# Crystals of four elements: minimum direct gap and formation energy

This table records the minimum direct gap and formation energy obtained for 8 crystals of four elements. All values were calculated with PBEsol in GPAW.

```
crystal            minimum direct gap (eV)  formation energy (eV/atom)
MgGaSe2I (P2/m)                       0.66                       -0.60
Zn6TeSe3S2 (C2)                       1.28                       -0.66
NaTlH2O2 (Pm)                         2.28                       -1.04
ZrHf2SnS8 (I-42m)                     1.12                       -1.18
Cs2LiScCl6 (R-3m)                     3.83                       -2.16
Mg4SiSnO8 (F-43m)                     3.16                       -2.53
Sr2NbSbO6 (Amm2)                      2.65                       -2.55
Ca2ZrSnO6 (Amm2)                      3.27                       -2.75
```

The largest minimum direct gap was found for Cs2LiScCl6, at 3.83 eV. The smallest minimum direct gap belonged to MgGaSe2I, at 0.66 eV. Formation energy and minimum direct gap tended to move in opposite directions: where the formation energy was higher, the minimum direct gap was mostly smaller. One exception was Cs2LiScCl6: its formation energy was higher than that of Sr2NbSbO6 (-2.16 eV/atom against -2.55 eV/atom), yet its minimum direct gap was larger (3.83 eV against 2.65 eV). Averaged over the 4 crystals that contain oxygen, the minimum direct gap was 2.84 eV. For the remaining crystals the mean was 1.72 eV.